Listed below are 15 crystals of space group P4/mmm together with their maximum atomic spin moment and density, as calculated with PBE in VASP 6.6.1. Unlike the other columns, the mean atomic mass is not calculated but read off from the formula.

```
crystal     max. spin moment of an atom (μB)  mean atomic mass (u)  density (g/cm³)
Ta4Co2WMo                                1.1                 140.2            14.72
FePd                                     3.0                  81.1             9.74
Fe2NiRh                                  3.2                  68.3             9.04
Zn2FePd                                  2.4                  73.3             8.89
Fe3Co2Pd                                 2.9                  65.3             8.83
TiNbCo6                                  1.1                  61.8             8.65
FeCu2PdN                                 2.6                  60.7             8.58
Fe13Ni3                                  2.6                  56.4             8.06
Fe2SnPbO6                                2.8                  53.4             7.71
MnSn                                     3.3                  86.8             7.71
Co5Si3Ge2                                0.7                  52.4             7.56
Ba2CrNiO6                                0.7                  48.1             6.11
Sr3Fe2CoO6                               3.0                  44.1             5.43
NaTiNb2O6                                1.7                  35.3             4.66
Li3Mn                                    3.9                  18.9             1.88
```

As a rule, crystals with a higher density also tend to have a higher mean atomic mass, though the tendency is not strict. The tendency breaks down for Fe3Co2Pd and MnSn: Fe3Co2Pd has the higher density of the two (8.83 g/cm³ against 7.71 g/cm³), yet its mean atomic mass (65.3 u) is lower than that of MnSn (86.8 u).

Density is the mean atomic mass divided by the volume per atom. For MnSn the heavier atoms are outweighed by the larger volume, 18.710 Å³ compared with 12.280 Å³ for Fe3Co2Pd, and so MnSn is less dense. The 4 crystals that contain oxygen have a mean density of 5.98 g/cm³, the others one of 8.51 g/cm³. Of the crystals in the table, Ta4Co2WMo has the highest density, at 14.72 g/cm³, and Li3Mn the lowest, at 1.88 g/cm³.